### Numerical results for point defects in crystals that contain indium: distance to the site's neighbours and change in volume per atom

Listed below are 13 point defects in crystals that contain indium with their distance to the site's neighbours and change in volume per atom, calculated in SevenNet at the SevenNet-0 level.

```
crystal	crystal structure	defect	mean distance to neighbours (Å)	change in volume (%)
InCuSe2	I-42d	S-doped, cell of 32 atoms	2.4257	-1.001
InSb	wurtzite	4.17% Cd	2.8518	-0.284
GaIn6P7	R3m	16.7% Ge	2.4773	-2.167
InHg	R-3m	6.25% Zn	2.9032	-0.841
InTe	I4/mcm	6.25% Al	2.6843	-0.514
InTlP2S7	C2	16.7% Ge	2.2392	1.185
InAlN2	P3m1	16.7% C	2.1522	1.273
GaIn3Sb4	P-43m	Hf-doped, cell of 32 atoms	2.8169	1.133
InN	rock salt	6.25% Si	2.5505	5.356
LuInCu2	Heusler	Ag-doped, cell of 32 atoms	2.8474	-0.314
InTlTe2	I4/mcm	12.5% Pb	3.1210	0.777
In2SbAs	P3m1	25% Zn	2.6205	-6.705
In4AsP3	R3m	Sb-doped, cell of 32 atoms	2.7888	1.469
```

The table shows no clear relation between the change in volume per atom and the distance to the site's neighbours. Of all entries, InTlTe2 with 12.5% Pb has the largest distance to the site's neighbours (3.1210 Å) and InAlN2 with 16.7% C the smallest distance to the site's neighbours (2.1522 Å).